The table below lists the mean nearest-neighbour distance, ionisation energy and band gap of 12 films that contain calcium, all calculated with PBEsol in VASP.

| crystal | crystal structure | film | mean nearest-neighbour distance (Å) | ionisation energy (eV) | band gap (eV) |
|---|---|---|---|---|---|
| Ca4Bi2O(100) | I4/mmm | 9.4 Å | 2.6722 | 3.063 | 0.2 |
| CaMgSi(010) | Pnma | 8.8 Å | 2.7624 | 3.338 | 0.3 |
| CaMg2Bi2(11-20) | P-3m1 | 7.1 Å | 2.9446 | 4.252 | 0.4 |
| SrCaAl4Si4(11-20) | – | 8 Å, Ca at the surface | 2.5909 | 4.027 | 0.5 |
| CaZnCdSb2(11-20) | P3m1 | 4.5 Å | 2.7939 | 4.699 | 1.3 |
| CaMg2Sb2(0001) | – | 8 Å, Mg at the surface | 2.8560 | 4.017 | 1.4 |
| CaS(001) | rock salt | 8.5 Å | 2.7868 | 4.832 | 2.4 |
| CaCd2C3N6(010) | C2/m | 16.0 Å | 1.5073 | 5.286 | 2.5 |
| CaV2O6(110) | C2/m | 10.3 Å | 1.7578 | 7.390 | 2.6 |
| Ca2SnO4(010) | Pbam | 9.7 Å | 2.1260 | 5.204 | 2.7 |
| CaTiO3(100) | Pnma | 10.9 Å | 1.9454 | 6.427 | 2.7 |
| CaLi2GeO4(100) | I-42m | 12.8 Å | 1.8755 | 7.053 | 3.6 |

Of all the entries, Ca4Bi2O(100) shows the lowest ionisation energy and CaV2O6(110) the highest, with values of 3.063 eV and 7.390 eV respectively. Crystals with a higher ionisation energy tend to have a larger band gap as well, although the relation is not strict. A case that does not fit is that of CaMg2Bi2(11-20) and CaMg2Sb2(0001). The ionisation energy is 4.252 eV for CaMg2Bi2(11-20) and 4.017 eV for CaMg2Sb2(0001), and the band gap is 0.4 eV and 1.4 eV, so the crystal with the higher ionisation energy here has the smaller band gap. If the table is divided into the 5 crystals that contain oxygen and the others, the mean ionisation energy of the two groups is 5.827 eV and 4.350 eV respectively.